# Results for crystals of space group P-3m1: net spin moments per atom

Below are 12 crystals of space group P-3m1 with their net spin moments per atom. The values come from calculations with WC, run in FLEUR. All calculations start from structures relaxed with PBEsol. The mean atomic mass was not calculated with the other values. It is taken from the formula.

| crystal | net moment per atom (μB) | mean atomic mass (u) |
|---|---|---|
| Pr2TeO2 | 0.8 | 88 |
| Pr2SO2 | 0.8 | 69 |
| Pr2SeO2 | 0.8 | 79 |
| Li4ZnFeO4 | 0.4 | 21 |
| Fe2N | 1.1 | 42 |
| Gd2O3 | 2.8 | 72 |
| GdLuO3 | 1.4 | 76 |
| MnFe2Ni9 | 1.2 | 58 |
| Fe2Co3Pt | 1.7 | 81 |
| Zr3HfCr2N6 | 0.4 | 53 |
| MnCoAg2O4 | 0.3 | 49 |
| Cs2HfTiBr6 | 0.2 | 97 |

The net spin moment per atom ranges from 0.2 μB for Cs2HfTiBr6 to 2.8 μB for Gd2O3. Sorting these crystals by net spin moment per atom gives no clear order in mean atomic mass.